Crystals of space group P4mm that contain oxygen, calculated band gap and volume per atom

Calculations with PBE+D3(BJ) in the unnamed plane-wave code were performed for 14 crystals of space group P4mm that contain oxygen, and the resulting band gap and volume per atom are collected in the table below. The values of the mean atomic mass follow directly from the chemical formula and are not calculated results.

| crystal | mean atomic mass (u) | band gap (eV) | volume per atom (Å³) |
|---|---|---|---|
| MgTiO3 | 24.0 | 2.92 | 12.47 |
| MgGeO3 | 29.0 | 1.35 | 11.42 |
| MgZrO3 | 32.7 | 2.41 | 14.29 |
| KNbO3 | 36.0 | 1.61 | 13.05 |
| Zn3Cu5O8 | 40.1 | 0.00 | 12.23 |
| GaCuO2 | 41.3 | 0.00 | 12.38 |
| MgHfO3 | 50.2 | 2.13 | 13.79 |
| InCuO2 | 52.6 | 0.00 | 12.17 |
| Zn3Sn5O8 | 57.4 | 0.00 | 16.96 |
| CdCuSn2O4 | 59.7 | 0.00 | 14.82 |
| ZrCdBr2O2 | 65.9 | 1.44 | 19.02 |
| NaBiO2 | 66.0 | 1.01 | 15.20 |
| Cd3Sn5O8 | 66.2 | 0.00 | 17.59 |
| Zn3Pb5O8 | 85.0 | 0.46 | 18.25 |

As a rule, the crystals with the higher mean atomic mass are also those with the larger volume per atom. This does not hold for InCuO2 and MgZrO3. The mean atomic mass of InCuO2 is higher (52.6 u against 32.7 u), but its volume per atom is smaller (12.17 Å³ against 14.29 Å³). ZrCdBr2O2 and NaBiO2 have nearly the same mean atomic mass (65.9 u and 66.0 u), but clearly different values of the volume per atom (19.02 Å³ and 15.20 Å³).